### Values of maximum gap near the Fermi level and substitution energy for point defects in crystals that contain yttrium

Listed here are the maximum gap near the Fermi level and substitution energy of 8 point defects in crystals that contain yttrium. Each value was computed with PBE in the unnamed plane-wave code.

| crystal | crystal structure | defect | max. gap near the Fermi level (eV) | substitution energy (eV) |
|---|---|---|---|---|
| Y2ScInN4 | I-4m2 | C-doped, cell of 32 atoms | 0.479 | 3.347 |
| Y2ScAlN4 | R-3m | Si-doped, cell of 32 atoms | 0.495 | 3.210 |
| YScSi2O7 | C2 | Ga-doped, cell of 33 atoms | 4.622 | 5.518 |
| YSc3InN5 | R3m | O-doped, cell of 40 atoms | 0.564 | -3.039 |
| YScInN3 | Imm2 | Sn-doped, cell of 54 atoms | 1.213 | 0.842 |
| YSc5In2N8 | R3m | C-doped, cell of 48 atoms | 0.600 | 3.233 |
| LaY4N5 | R-3m | Se-doped, cell of 30 atoms | 0.272 | 0.418 |
| YSc2In2N5 | R3m | Zr-doped, cell of 40 atoms | 1.046 | 0.020 |

In this table, the substitution energy does not clearly track the maximum gap near the Fermi level.